## Crystals that contain selenium compared by band gap, mean nearest-neighbour distance and density

Using CP2K with PBE+D3, we calculated the band gap, mean nearest-neighbour distance and density of 8 crystals that contain selenium. Here are the numbers.

| crystal | structure | band gap (eV) | mean nearest-neighbour distance (Å) | density (g/cm³) |
|---|---|---|---|---|
| Bi6TeSe5 | P3m1 | 0.0 | 2.9748 | 7.976 |
| HgCdSe2 | R3m | 0.0 | 2.6624 | 6.690 |
| Cd7HgTe2Se6 | Amm2 | 0.2 | 2.6824 | 5.837 |
| TeSe2 | C2 | 0.3 | 2.5767 | 5.677 |
| CdSe | wurtzite | 0.6 | 2.6558 | 5.503 |
| Zn4CdSe5 | I-4m2 | 1.0 | 2.4816 | 5.313 |
| GaInSe2 | R3m | 0.2 | 2.5835 | 5.163 |
| MgZn3Se4 | Cm | 1.4 | 2.4720 | 4.686 |

Of all the crystals listed, Bi6TeSe5 has the highest density at 7.976 g/cm³, while MgZn3Se4 has the lowest at 4.686 g/cm³. There is a tendency for a larger mean nearest-neighbour distance to come with a higher density, with some exceptions. One exception is Cd7HgTe2Se6 compared with HgCdSe2: Cd7HgTe2Se6 has the larger mean nearest-neighbour distance of the two (2.6824 Å against 2.6624 Å), yet its density is lower (5.837 g/cm³ against 6.690 g/cm³). The mean density is 6.497 g/cm³ for the group of 3 crystals that contain tellurium, against 5.471 g/cm³ outside that group.